Calculated with r2SCAN in the unnamed plane-wave code: formation energy and volume per atom for 11 crystals of space group Cm.

\begin{tabular}{lrr}
\hline
crystal & formation energy (eV/atom) & volume per atom (Å³) \\
\hline
Mg4TeS3 & -1.47 & 25.15 \\
TaNb2N3 & -1.30 & 10.84 \\
LaScTa2Se8 & -1.19 & 28.15 \\
Zn2AlAgS3O & -1.13 & 18.02 \\
Mg2Zn4Te3S3 & -0.89 & 25.21 \\
TaVCN & -0.75 & 10.05 \\
Zn2CdTe2O & -0.69 & 23.32 \\
SrCaLiPt & -0.53 & 30.22 \\
GaIn4As5 & -0.39 & 27.27 \\
TaAg2Pt2 & -0.26 & 16.22 \\
Fe4NiPd3B8 & -0.08 & 8.66 \\
\hline
\end{tabular}

The largest volume per atom belongs to SrCaLiPt (30.22 Å³), the smallest volume per atom to Fe4NiPd3B8 (8.66 Å³). No clear relation between volume per atom and formation energy shows in this table. For Mg4TeS3 and Mg2Zn4Te3S3, volume per atom nearly matches (25.15 Å³ vs 25.21 Å³), but formation energy does not (-1.47 eV/atom vs -0.89 eV/atom).